Here are 8 crystals of three elements with their Fermi velocity and volume per atom. Every value was computed with PBE, and the runs were done in the unnamed plane-wave code.

| crystal | structure | mean Fermi velocity (×10⁵ m/s) | volume per atom (Å³) |
|---|---|---|---|
| TiNbN2 | R-3m | 7.074 | 10.191 |
| Nb2CN | Imm2 | 3.389 | 11.244 |
| HfTaC2 | P4/mmm | 7.939 | 11.810 |
| CoNi2Pd | C2/m | 2.559 | 12.165 |
| MnCoRu2 | Imm2 | 2.598 | 12.848 |
| SrTiN2 | P-6m2 | 2.248 | 15.984 |
| NbMoAs2 | P-3m1 | 3.994 | 16.972 |
| Si2SnC | Pmm2 | 8.293 | 17.718 |

We see no clear connection between the Fermi velocity and the volume per atom across these crystals. The volume per atom spans from 10.191 Å³ for TiNbN2 up to 17.718 Å³ for Si2SnC.